## Calculated formation energy, elastic constant C11, bulk modulus and Young's modulus of crystals of space group P-6m2

We calculated the formation energy, elastic constant C11, bulk modulus and Young's modulus of 9 crystals of space group P-6m2 with PET-MAD-S 1.6 as implemented in UPET 0.3.1, and the values are collected in the table.

| crystal | formation energy (eV/atom) | C11 (GPa) | bulk modulus (GPa) | Young's modulus (GPa) |
|---|---|---|---|---|
| Sr2TlAsI2 | -1.388 | 35.66 | 25 | 28.3 |
| BaInPt | -0.789 | 88.40 | 52 | 32.5 |
| ScZn2Te3F | -1.176 | 100.02 | 68 | 44.6 |
| ScZn2Se3F | -1.505 | 143.02 | 90 | 58.1 |
| ScZn2S3F | -1.657 | 160.73 | 110 | 37.9 |
| Ti12GaIn2Sn | -0.268 | 181.25 | 117 | 128.6 |
| Ta2Nb3C5 | -0.329 | 405.46 | 227 | 213.5 |
| Hf2NbMoN4 | -1.359 | 472.46 | 244 | 405.7 |
| TaRuWC | -0.241 | 451.28 | 280 | 314.6 |

The highest elastic constant C11 in the set belonged to Hf2NbMoN4, at 472.46 GPa, while Sr2TlAsI2 had the lowest elastic constant C11, at 35.66 GPa. On the whole, the bulk modulus and the elastic constant C11 rose together: crystals whose bulk modulus was higher mostly also had a higher elastic constant C11.

For TaRuWC and Hf2NbMoN4, the relation was reversed: TaRuWC had the higher bulk modulus (280 GPa, compared with 244 GPa), yet its elastic constant C11 (451.28 GPa) was lower than that of Hf2NbMoN4 (472.46 GPa). Replacing one element by the next one down its group lowered the elastic constant C11 at every step: ScZn2S3F 160.73 GPa, ScZn2Se3F 143.02 GPa, ScZn2Te3F 100.02 GPa.